The table lists the calculated formation energy, band gap and mean nearest-neighbour distance of 10 crystals that contain barium, obtained with PBE in ABINIT 10.8.3.

```json
[
  {"crystal": "BaSrH3NO6", "structure": "P-6", "formation energy (eV/atom)": -1.542, "band gap (eV)": 2.9, "mean nearest-neighbour distance (Å)": 1.3609},
  {"crystal": "BaTiAl2O6", "structure": "I-42m", "formation energy (eV/atom)": -2.660, "band gap (eV)": 1.5, "mean nearest-neighbour distance (Å)": 1.9830},
  {"crystal": "Ba2NaLiPd2H6", "structure": "P-3m1", "formation energy (eV/atom)": -0.440, "band gap (eV)": 1.4, "mean nearest-neighbour distance (Å)": 2.0451},
  {"crystal": "BaTi2PbO6", "structure": "Fm-3m", "formation energy (eV/atom)": -2.669, "band gap (eV)": 1.9, "mean nearest-neighbour distance (Å)": 2.1622},
  {"crystal": "BaZr2PbO6", "structure": "Amm2", "formation energy (eV/atom)": -2.850, "band gap (eV)": 3.4, "mean nearest-neighbour distance (Å)": 2.1804},
  {"crystal": "Ba2ZrSnO6", "structure": "Fm-3m", "formation energy (eV/atom)": -2.724, "band gap (eV)": 3.7, "mean nearest-neighbour distance (Å)": 2.2750},
  {"crystal": "BaRh2B2", "structure": "I4/mmm", "formation energy (eV/atom)": -0.488, "band gap (eV)": 0.0, "mean nearest-neighbour distance (Å)": 2.3826},
  {"crystal": "BaH2", "structure": "Pnma", "formation energy (eV/atom)": -0.514, "band gap (eV)": 2.8, "mean nearest-neighbour distance (Å)": 2.6661},
  {"crystal": "BaSi2", "structure": "P4_132", "formation energy (eV/atom)": -0.376, "band gap (eV)": 0.0, "mean nearest-neighbour distance (Å)": 2.7681},
  {"crystal": "BaLiP", "structure": "P-6m2", "formation energy (eV/atom)": -0.921, "band gap (eV)": 0.7, "mean nearest-neighbour distance (Å)": 2.8346}
]
```

The mean band gap is 2.7 eV for the 5 crystals that contain oxygen and 1.0 eV for the others. As a tendency, a lower formation energy is found together with a larger band gap. BaSrH3NO6 runs against this tendency: its band gap is larger than that of BaTi2PbO6 (2.9 eV vs. 1.9 eV), but its formation energy is higher (-1.542 eV/atom vs. -2.669 eV/atom). Calculations of this kind do not establish that each of these crystals can be prepared, and some are purely hypothetical.